Exercise: phonon-limited resistivity at 300 K, basal-plane Drude plasma energy, density of states near the Fermi level and lattice parameter a for a set of crystals of space group P4mm that contain ruthenium

We begin with a table of 6 crystals of space group P4mm that contain ruthenium, giving the phonon-limited resistivity at 300 K, basal-plane Drude plasma energy, density of states near the Fermi level and lattice parameter a of each as calculated with r2SCAN in the unnamed program.

| crystal | resistivity from phonons at 300 K (μΩ cm) | basal-plane Drude plasma energy (eV) | DOS within 0.2 eV of the Fermi level (states/eV per atom) | a (Å) |
|---|---|---|---|---|
| Al3NiIrRu | 8 | 4.95 | 0.249 | 2.98 |
| Al3NiRhRu | 8 | 4.66 | 0.259 | 2.98 |
| Al3NiCuRu | 13 | 5.58 | 0.366 | 2.97 |
| Al3NiPtRu | 11 | 6.05 | 0.276 | 3.03 |
| NiRuSi2 | 49 | 2.92 | 0.423 | 3.10 |
| TaAl3Ru2 | 52 | 3.26 | 0.330 | 3.07 |

The density of states near the Fermi level and the phonon-limited resistivity at 300 K broadly rise together: the crystals with a higher density of states near the Fermi level are, for the most part, those with a higher phonon-limited resistivity at 300 K. Compare Al3NiCuRu with TaAl3Ru2: Al3NiCuRu has the higher density of states near the Fermi level, 0.366 states/eV per atom as against 0.330 states/eV per atom, and yet its phonon-limited resistivity at 300 K (13 μΩ cm) is lower than that of TaAl3Ru2 (52 μΩ cm).